# Films that contain nickel and their net spin moment per atom and work function

For 17 films that contain nickel I have computed the net spin moment per atom and work function with PBE, using GPAW. The results are collected in the table below.

\begin{tabular}{lrrrr}
\hline
crystal & crystal structure & film & net moment per atom (μB) & work function (eV) \\
\hline
MnFeNi(110) & – & 8 Å, Fe at the surface & 2.33 & 4.5 \\
Fe3CoNi2(010) & C2/m & 7.2 Å & 1.89 & 4.6 \\
MnAlNi(11-20) & P6\_3/mmc & 4.1 Å & 1.21 & 4.6 \\
MnNi2Ge(110) & Heusler & 4.1 Å & 1.18 & 4.3 \\
MnNi2Si(110) & Heusler & 4.0 Å & 1.14 & 4.4 \\
FeNiPtMo(110) & P4mm & 3.8 Å & 0.95 & 4.7 \\
CoNiPt2(110) & Pmmm & 4.4 Å & 0.93 & 5.3 \\
Co2Ni2AuPt(001) & – & 13 Å, Au at the surface & 0.90 & 5.1 \\
MnZn2Ni3(110) & – & 12 Å, Mn at the surface & 0.76 & 4.5 \\
Ni5Pt(110) & Pmmm & 4.2 Å & 0.68 & 5.1 \\
FeNiCu3(001) & – & 11 Å, Fe at the surface & 0.68 & 4.0 \\
Co3NiB2(110) & Fmm2 & 7.2 Å & 0.54 & 4.7 \\
Ni3Cu(100) & I4/mmm & 7.1 Å & 0.45 & 4.8 \\
VNiSi(110) & half-Heusler & 3.9 Å & 0.33 & 4.4 \\
Ni2Cu3(001) & C2/m & 4.0 Å & 0.17 & 4.6 \\
SrCoNiAs2(100) & I-4m2 & 8.1 Å & 0.08 & 3.9 \\
CoNiSi2(110) & Pmm2 & 8.7 Å & 0.00 & 4.9 \\
\hline
\end{tabular}

The net spin moment per atom ranges from 0.00 μB for CoNiSi2(110) to 2.33 μB for MnFeNi(110). Between work function and net spin moment per atom the table shows no evident connection. If I take only the 4 crystals that contain iron, the mean net spin moment per atom comes to 1.46 μB. The remaining crystals give a mean of 0.64 μB.